Computed Debye temperature, shear modulus and formation energy for crystals of two elements

Using PBEsol in the unnamed code, we calculated the Debye temperature, shear modulus and formation energy of 16 crystals of two elements, and the results are listed below.

| crystal | structure | elastic Debye temperature (K) | shear modulus (GPa) | formation energy (eV/atom) |
|---|---|---|---|---|
| ReGe2 | I4/mmm | 376.1 | 96 | 0.13 |
| Si7Sn5 | P3m1 | 313.4 | 33 | 0.17 |
| V7Ru | I4/mmm | 411.5 | 61 | -0.18 |
| GaPt3 | Cu3Au type | 308.1 | 94 | -0.45 |
| Nb8Ru | I4/mmm | 329.9 | 59 | -0.12 |
| Mo4C3 | Cmmm | 689.6 | 195 | -0.09 |
| Ta2C | P-31m | 439.0 | 152 | -0.62 |
| Ge3Sn | Fmm2 | 252.4 | 27 | 0.12 |
| CoGe2 | I4/mmm | 272.6 | 31 | 0.11 |
| La2Ag17 | R-3m | 214.2 | 28 | -0.09 |
| Ni2W | Cmcm | 404.2 | 107 | -0.11 |
| V4W3 | I4/mmm | 269.3 | 47 | -0.06 |
| InS | Pnnm | 229.2 | 21 | -0.55 |
| Mn3Ge | Pm-3n | 462.4 | 84 | -0.08 |
| Zr5Sn3 | P6_3/mcm | 330.3 | 60 | -0.65 |
| Y6O | P-31m | 279.2 | 31 | -0.83 |

In most cases, the crystals with a higher Debye temperature also show a higher shear modulus. Exceptions exist. Take Mn3Ge: its Debye temperature, 462.4 K, is higher than that of Ni2W, 404.2 K. Yet its shear modulus, 84 GPa, is lower than that of Ni2W, 107 GPa. Of all entries, Mo4C3 has the highest shear modulus at 195 GPa, and InS has the lowest shear modulus at 21 GPa.